# Crystals that contain oxygen compared by mean nearest-neighbour distance, effective hole mass and effective electron mass

Calculations with PBE+U in SIESTA 5.4.2 give the mean nearest-neighbour distance, effective hole mass and effective electron mass shown here. The set holds 7 crystals that contain oxygen.

| crystal | structure | mean nearest-neighbour distance (Å) | hole mass (mₑ) | electron mass (mₑ) |
|---|---|---|---|---|
| HfTiO4 | Pmc2_1 | 1.9191 | 3.2 | 1.7 |
| MnHO2 | P2_1/c | 1.3798 | 3.0 | 1.6 |
| La2AlCu3O6 | C2/m | 1.9644 | 2.5 | 0.8 |
| NbVO5 | Pmn2_1 | 1.7833 | 2.3 | 1.5 |
| TaNb2VO10 | Pm | 1.8354 | 2.2 | 1.8 |
| LaAl2Cu3O6 | C2/m | 1.9389 | 1.8 | 0.5 |
| HfTiPb2O6 | Amm2 | 2.1050 | 0.6 | 0.3 |

Crystals with a larger effective electron mass mostly have a smaller mean nearest-neighbour distance. The trend is not strict. Not every crystal fits. HfTiO4 has a larger effective electron mass than NbVO5 (1.7 mₑ against 1.5 mₑ), but a larger mean nearest-neighbour distance (1.9191 Å against 1.7833 Å). Mean nearest-neighbour distance spans from 1.3798 Å for MnHO2 to 2.1050 Å for HfTiPb2O6. So HfTiPb2O6 has the largest mean nearest-neighbour distance and MnHO2 the smallest mean nearest-neighbour distance.